## Crystals of space group P-6m2 and their calculated mean nearest-neighbour distance and formation energy

The following table holds calculated values. It gives the mean nearest-neighbour distance and formation energy for 20 crystals of space group P-6m2. The calculations used rev-vdW-DF2 in Quantum ESPRESSO 7.5. Unlike the other columns, the mean atomic mass does not come from the calculations. It is read off the formula. These results say nothing about whether each crystal can be made. Some are known only from calculations.

| crystal | mean nearest-neighbour distance (Å) | mean atomic mass (u) | formation energy (eV/atom) |
|---|---|---|---|
| ZnPbBiI | 2.8530 | 152 | −0.149 |
| ReWTe4 | 2.7277 | 147 | 0.099 |
| TaNbW2Te8 | 2.7753 | 139 | −0.183 |
| WSnTe4 | 2.9211 | 135 | 0.048 |
| HfMoPb2S4 | 2.5640 | 102 | −0.932 |
| NbAlW | 2.6801 | 101 | 0.165 |
| ReMoTe2S2 | 2.5658 | 100 | −0.287 |
| HfMoTe2S2 | 2.6903 | 99 | −0.673 |
| WPBr | 2.5590 | 98 | 0.103 |
| In2PI | 2.8191 | 97 | −0.143 |
| MoSnSe4 | 2.6570 | 88 | −0.290 |
| Pd2PBr | 2.3891 | 81 | 0.081 |
| In2PCl | 2.6657 | 74 | −0.268 |
| WMoS4 | 2.4146 | 68 | −1.008 |
| NbReS4 | 2.4359 | 68 | −0.835 |
| ZnSnS2 | 2.4273 | 62 | −0.522 |
| TiReS4 | 2.4131 | 60 | −0.888 |
| Ga2PCl | 2.4752 | 51 | −0.322 |
| SiGe2C | 2.1297 | 46 | 1.274 |
| TiSiC2 | 1.9171 | 25 | 0.203 |

As a rule, a higher mean atomic mass goes with a larger mean nearest-neighbour distance in this table. HfMoPb2S4 and In2PI go against this tendency. The mean atomic mass of HfMoPb2S4 is higher, at 102 u against 97 u. Yet its mean nearest-neighbour distance is smaller, at 2.5640 Å against 2.8191 Å. The tendency also fails for Pd2PBr and Ga2PCl. Here Pd2PBr has a higher mean atomic mass (81 u versus 51 u). Its mean nearest-neighbour distance, however, is smaller (2.3891 Å versus 2.4752 Å).